This table reports calculated mean nearest-neighbour distance and density for 8 crystals of three elements. The calculations were made with r2SCAN in VASP.

\begin{tabular}{lrr}
\hline
crystal & mean nearest-neighbour distance (Å) & density (g/cm³) \\
\hline
Zn4Se3S (P4/mmm) & 2.57 & 6.043 \\
Si6GeSn (Cm) & 2.39 & 3.404 \\
TiGeO4 (Pnc2) & 1.87 & 5.251 \\
BiSbTe3 (R3m) & 3.07 & 7.130 \\
Pb4Bi2O (I4/mmm) & 2.78 & 10.169 \\
ScSn3As4 (Pm-3m) & 2.85 & 6.298 \\
Cd4TeS3 (Pm-3m) & 2.82 & 6.224 \\
Ti3Al8Mo (Amm2) & 2.69 & 4.074 \\
\hline
\end{tabular}

Crystals with a larger mean nearest-neighbour distance mostly have a higher density as well. The tendency does not hold for ScSn3As4 and Pb4Bi2O. The mean nearest-neighbour distance is 2.85 Å for ScSn3As4 and 2.78 Å for Pb4Bi2O, so it is larger for ScSn3As4, whereas the density of ScSn3As4 (6.298 g/cm³) is lower than that of Pb4Bi2O (10.169 g/cm³).

The mean nearest-neighbour distance is largest for BiSbTe3 and smallest for TiGeO4, with values of 3.07 Å and 1.87 Å. Pb4Bi2O and Cd4TeS3 have nearly the same mean nearest-neighbour distance (2.78 Å and 2.82 Å), yet their densities differ clearly: 10.169 g/cm³ against 6.224 g/cm³.